### Computed density and volume per atom for elemental crystals

The table lists the density and volume per atom of 12 elemental crystals, all calculated with PBE in VASP.

```
crystal        density (g/cm³)  volume per atom (Å³)
Ge (P2_13)                6.04                  20.0
P (P6_522)                3.08                  16.7
Ta (P-3m1)               16.35                  18.4
Ca (I4_1/amd)             1.56                  42.7
Sc (Cmcm)                 3.02                  24.7
Al (I4_122)               2.01                  22.3
Pd (C2/m)                11.60                  15.2
As (Fddd)                 4.94                  25.2
Sb (Cmme)                 6.80                  29.7
Na (Pm-3n)                1.02                  37.3
Mg (diamond)              1.00                  40.5
Nb (I4_1/amd)             8.05                  19.2
```

Among these crystals, Ca has the largest volume per atom, at 42.7 Å³, while Pd has the smallest, at 15.2 Å³. Crystals with a larger volume per atom mostly have a lower density. With a volume per atom of 29.7 Å³, Sb exceeds P (16.7 Å³) in this respect, yet the density of Sb, 6.80 g/cm³, is higher than that of P, 3.08 g/cm³. In spite of the larger volume per atom of Sb, its atoms weigh 121.76 u on average against 30.97 u for P, and this makes Sb the denser crystal. A further case runs counter to this pattern. Of the two, As has the larger volume per atom (25.2 Å³, against 22.3 Å³ for Al), and still its density is higher, with 4.94 g/cm³ compared with 2.01 g/cm³. Compared with Al, As has the larger volume per atom but is still denser, since its atoms are heavier on average (74.92 u against 26.98 u).